### Calculated longitudinal speed of sound, mean nearest-neighbour distance and transverse speed of sound of crystals of space group Fmm2

We calculated the longitudinal speed of sound, mean nearest-neighbour distance and transverse speed of sound of 16 crystals of space group Fmm2 with MACE-MPA-0. The calculations used MACE. The table gives the results.

| crystal | longitudinal speed of sound (km/s) | mean nearest-neighbour distance (Å) | transverse speed of sound (km/s) |
|---|---|---|---|
| ZrHf6TaN8 | 6.0 | 2.247 | 3.384 |
| BaCuGe3 | 3.7 | 2.737 | 1.935 |
| Ti2W2C3N | 7.0 | 2.163 | 3.577 |
| Mo10Si3Ge3 | 6.4 | 2.525 | 3.279 |
| TaNbV2Ni12 | 5.8 | 2.496 | 3.004 |
| Nb2WMo2 | 5.9 | 2.740 | 2.768 |
| Ta2W2C3N | 6.4 | 2.194 | 3.306 |
| Ag2Hg4Pd3 | 2.9 | 2.861 | 1.233 |
| Al2Ni12BiSb | 5.1 | 2.516 | 2.476 |
| Ti2AlNiCu12 | 5.1 | 2.550 | 2.468 |
| Ta10Si3Ge3 | 5.6 | 2.603 | 3.073 |
| Hf4TaNb2VN8 | 6.4 | 2.211 | 3.589 |
| In2Ag2Te3Se | 3.0 | 2.726 | 1.420 |
| CdCu2SnSe2S2 | 4.0 | 2.409 | 1.919 |
| Ta5V3N8 | 6.4 | 2.150 | 3.320 |
| Ga2Ag2TeSe3 | 3.3 | 2.551 | 1.565 |

For mean nearest-neighbour distance, Ag2Hg4Pd3 stands at the top with 2.861 Å. Ta5V3N8 stands at the bottom with 2.150 Å. The transverse speed of sound largely runs against the mean nearest-neighbour distance. Crystals with a larger mean nearest-neighbour distance mostly show a lower transverse speed of sound. Compare Ta10Si3Ge3 with CdCu2SnSe2S2. The mean nearest-neighbour distance of Ta10Si3Ge3 is larger, at 2.603 Å against 2.409 Å. But its transverse speed of sound is higher, at 3.073 km/s against 1.919 km/s. Nb2WMo2 and Ga2Ag2TeSe3 form another counterexample. The mean nearest-neighbour distance of Nb2WMo2 is larger (2.740 Å against 2.551 Å), while its transverse speed of sound is higher (2.768 km/s against 1.565 km/s). Mo10Si3Ge3 and Ga2Ag2TeSe3 have nearly the same mean nearest-neighbour distance, 2.525 Å and 2.551 Å. Their transverse speeds of sound differ clearly: 3.279 km/s and 1.565 km/s.

These calculations do not show whether all of these crystals can be made. Some exist only on paper.